**Formation energy, density, Debye temperature and longitudinal speed of sound in a set of crystals that contain scandium**

Listed here are 17 crystals that contain scandium together with their formation energy, density, Debye temperature and longitudinal speed of sound. The values come from PET-MAD-S 1.6 calculations run in UPET 0.3.1.

```
crystal	formation energy (eV/atom)	density (g/cm³)	elastic Debye temperature (K)	longitudinal speed of sound (km/s)
NaSc2AgTe2Se2 (P4/mmm)	-1.19	5.447	281	4.48
Sc3SnC (Pm-3m)	-0.92	4.773	493	6.40
YSc5N6 (C2/m)	-2.15	4.643	830	9.15
Y2Sc5N7 (R-3m)	-2.11	4.859	783	8.73
ScBN2 (P4/mmm)	-0.10	3.713	948	10.29
YSc4InN6 (Cmmm)	-1.76	5.323	724	8.26
ScInN2 (P-4m2)	-0.98	5.159	418	6.24
ScIrAs (P-62m)	-1.09	10.538	326	4.79
ScGa5N6 (P3m1)	-0.85	5.568	561	7.17
ScIrSb (P-62m)	-0.82	10.476	246	4.24
Sc3AlN4 (Pmmm)	-1.96	4.269	942	10.10
Sc2AlN3 (Immm)	-1.89	4.251	949	10.13
ScAlIn2N4 (Pm)	-0.89	5.348	476	6.65
Sc4AlN5 (I4/m)	-2.01	4.285	926	10.01
Sc2CN (P4/mmm)	-1.25	4.018	788	9.07
MgSc3Ag4 (Im-3m)	-0.22	6.214	269	4.26
Sc2AlGaN4 (R3m)	-1.49	5.021	824	9.18
```

Crystals with a higher longitudinal speed of sound tend to have a higher Debye temperature as well. The trend does not hold for ScBN2 and Sc2AlN3. Although ScBN2 has a higher longitudinal speed of sound (10.29 km/s versus 10.13 km/s), its Debye temperature is lower, at 948 K compared with 949 K. Of the crystals listed, 12 contain nitrogen. Their mean longitudinal speed of sound is 8.75 km/s, compared with 4.83 km/s for the others. The highest longitudinal speed of sound in the table belongs to ScBN2, at 10.29 km/s, and the lowest to ScIrSb, at 4.24 km/s. Calculations of this kind do not show whether all of these crystals can be made, and some of them exist only on paper.